Each row holds one of 7 films with (100) faces, with its density of states near the Fermi level, work function, surface energy and mean nearest-neighbour distance as calculated by PBE in the unnamed plane-wave code.

| crystal | crystal structure | film | DOS within 0.2 eV of the Fermi level (states/eV per atom) | work function (eV) | surface energy (J/m²) | mean nearest-neighbour distance (Å) |
|---|---|---|---|---|---|---|
| Sr4PdPb(100) | Pmn2_1 | 10.7 Å | 0.663 | 2.6 | 0.42 | 3.1219 |
| Ca3Al2GaSb(100) | Imm2 | 6.5 Å | 0.436 | 3.5 | 0.70 | 2.8424 |
| Zr2Au(100) | I4/mmm | 6.6 Å | 1.240 | 3.5 | 1.64 | 2.9132 |
| ZrTiSi3Ge(100) | C2 | 8.7 Å | 0.473 | 4.0 | 1.47 | 2.5438 |
| TiAl2(100) | Cmmm | 3.9 Å | 0.808 | 4.2 | 1.73 | 2.7766 |
| Mn2AlAs(100) | P2_1 | 9.4 Å | 0.710 | 4.2 | 1.35 | 2.4267 |
| WO2(100) | rutile | 10.0 Å | 0.350 | 5.9 | 1.49 | 1.9385 |

WO2(100) has the largest work function in the table, at 5.9 eV, and Sr4PdPb(100) has the smallest, at 2.6 eV. As a rule, though not without exceptions, the work function is smaller where the mean nearest-neighbour distance is larger. Compare TiAl2(100) with ZrTiSi3Ge(100): TiAl2(100) has a larger mean nearest-neighbour distance (2.7766 Å against 2.5438 Å), and still its work function is larger (4.2 eV against 4.0 eV).